### Data set: density of states near the Fermi level, change in volume per atom and distance to the site's neighbours of point defects in crystals that contain germanium

The table below covers 11 point defects in crystals that contain germanium and gives the density of states near the Fermi level, change in volume per atom and distance to the site's neighbours of each. r2SCAN calculations in VASP supply every value.

| crystal | crystal structure | defect | DOS within 0.4 eV of the Fermi level (states/eV per atom) | change in volume (%) | mean distance to neighbours (Å) |
|---|---|---|---|---|---|
| Ge3Sn | P3m1 | 25% P | 0.212 | −3.471 | 2.449 |
| GeSn3C2 | P6_3mc | 5.56% Ga | 0.131 | −1.777 | 2.154 |
| LaIrGe3 | I4mm | 16.7% Si | 0.292 | −1.462 | 2.538 |
| LaVGe3 | P6_3/mmc | K-doped, cell of 30 atoms | 0.421 | 0.227 | 3.165 |
| Ca2GeSn | Amm2 | 25% In | 0.329 | 0.356 | 2.759 |
| WMoSi3Ge | P4mm | Ga-doped, cell of 24 atoms | 0.202 | 0.696 | 2.678 |
| Ti4Si3Ge | Fmmm | 16.7% Al | 0.558 | 0.741 | 2.775 |
| Si5GeC4 | Imm2 | 12.5% B | 0.035 | 1.931 | 1.969 |
| W3MoSi7Ge | Amm2 | Hf-doped, cell of 24 atoms | 0.185 | 2.097 | 2.672 |
| Si4GeC3 | Amm2 | 16.7% B | 0.087 | 2.429 | 1.990 |
| W2Mo2Si5Ge3 | Amm2 | 25% Sn | 0.335 | 4.471 | 2.780 |

Ti4Si3Ge with 16.7% Al has the highest density of states near the Fermi level in the table, at 0.558 states/eV per atom, and Si5GeC4 with 12.5% B has the lowest, at 0.035 states/eV per atom. In most cases, a crystal whose density of states near the Fermi level is higher also has a larger distance to the site's neighbours. Compare Ge3Sn with 25% P with Hf-doped W3MoSi7Ge: Ge3Sn with 25% P has a higher density of states near the Fermi level (0.212 states/eV per atom against 0.185 states/eV per atom), and still its distance to the site's neighbours is smaller (2.449 Å against 2.672 Å). Averaged over the 3 crystals that contain carbon, the density of states near the Fermi level comes to 0.084 states/eV per atom. The other crystals give a mean of 0.317 states/eV per atom.